The following table holds the lattice parameter b and lattice parameter a of 6 crystals of space group P2_1/m that contain iodine. All values come from calculations with PBE+D3(BJ) in VASP.

| crystal | b (Å) | a (Å) |
|---|---|---|
| CuAgI2 | 4.1948 | 6.06 |
| SbAsS2I2 | 3.9376 | 8.37 |
| Sb2SeSI2 | 4.0830 | 8.53 |
| BiSbSe2I2 | 4.1586 | 8.63 |
| MgHgI4 | 4.3552 | 8.66 |
| SbSI | 4.0495 | 9.30 |

The lattice parameter b is largest for MgHgI4, at 4.3552 Å, and smallest for SbAsS2I2, at 3.9376 Å. We find no clear connection between the lattice parameter b and the lattice parameter a here. Averaging over the 3 crystals that contain sulfur, we obtain a lattice parameter b of 4.0234 Å. The remaining crystals average 4.2362 Å.